# Crystals of three elements: density and volume per atom

For 10 crystals of three elements, we calculated the density and volume per atom with SevenNet-l3i5+D3(BJ) in SevenNet 0.13.0, and the results are collected in the table below. Unlike the other columns, the mean atomic mass is obtained from the formula rather than from the calculations.

| crystal | structure | density (g/cm³) | volume per atom (Å³) | mean atomic mass (u) |
|---|---|---|---|---|
| LiZnN | P2_1/c | 4.4 | 10.9 | 28.8 |
| SrMgO2 | P4/mmm | 4.3 | 13.9 | 36.0 |
| Zr3GeO8 | I-42m | 5.9 | 11.2 | 39.5 |
| MgCdO2 | P-4m2 | 4.9 | 14.2 | 42.2 |
| KYS2 | R-3m | 3.2 | 25.2 | 48.0 |
| GaIn3S4 | Cm | 4.4 | 25.4 | 67.8 |
| Ba3Ta2O8 | R-3m | 6.5 | 17.8 | 69.4 |
| CsRbBr2 | P4/mmm | 4.2 | 37.7 | 94.5 |
| ScInTe3 | Cm | 6.1 | 29.4 | 108.5 |
| Bi3Se4Br | C2/m | 7.5 | 28.2 | 127.8 |

- CsRbBr2 shows the largest volume per atom in the set, 37.7 Å³, and LiZnN the smallest, 10.9 Å³.
- Across the table, mean atomic mass and volume per atom broadly rise together.
- For Bi3Se4Br and CsRbBr2, the trend does not hold: the mean atomic mass is 127.8 u for Bi3Se4Br and 94.5 u for CsRbBr2, whereas the volume per atom is 28.2 Å³ and 37.7 Å³, respectively, so the volume per atom of Bi3Se4Br is smaller.